## A table of mean nearest-neighbour distance and surface energy for films that contain zinc

Below are the mean nearest-neighbour distance and surface energy of 17 films that contain zinc. None of these numbers comes from experiment. They were all calculated in LAMMPS at the rigid-ion Morse level.

```
crystal         crystal structure    film  mean nearest-neighbour distance (Å)  surface energy (J/m²)
Ba2ZnO3(001)                 C2/c  12.4 Å                                 2.19                    0.9
Ti3Zn2O8(0001)               R-3m   4.7 Å                                 1.95                    0.7
Mg5ZnO6(100)                 C2/m  19.0 Å                                 2.11                    1.1
Zn2SnO4(010)                 Pbam  14.6 Å                                 1.96                    0.9
ZnO(110)              zinc blende   8.0 Å                                 1.92                    1.3
MgZn4O5(100)                 C2/m  13.0 Å                                 2.00                    2.7
ZnGeO3(11-20)                 R-3   7.6 Å                                 1.83                    1.9
TiZnO3(10-11)                 R-3  12.5 Å                                 1.87                    1.7
Zn2SiO4(110)                I-42d  12.4 Å                                 1.70                    1.4
ZrZnO3(11-20)                 R3c   5.3 Å                                 1.99                    2.1
Mg4ZnO5(001)                 Immm   7.4 Å                                 2.06                    2.0
Mg2ZnO3(001)                 C2/m  11.3 Å                                 2.04                    1.6
Li2ZnGeO4(010)               C2/m   7.3 Å                                 1.88                    1.8
ZnSnO3(0001)                  R-3   9.4 Å                                 1.99                    0.9
MgZn3O4(11-20)               P3m1   4.8 Å                                 1.93                    1.3
MgZnO2(11-20)                R-3m   7.4 Å                                 2.03                    2.0
Ca4ZnO5(110)                 I4/m  15.9 Å                                 2.24                    1.3
```

- Look at the mean nearest-neighbour distance and surface energy columns side by side. No clear trend appears in this set.
- A similar mean nearest-neighbour distance does not mean a similar surface energy. MgZn4O5(100) and ZnSnO3(0001) show this. The mean nearest-neighbour distance is 2.00 Å against 1.99 Å, but the surface energy is 2.7 J/m² against 0.9 J/m².
- For MgZn4O5(100) the surface energy is 2.7 J/m². No crystal in the table goes above that. For Ti3Zn2O8(0001) it is 0.7 J/m², and none goes below.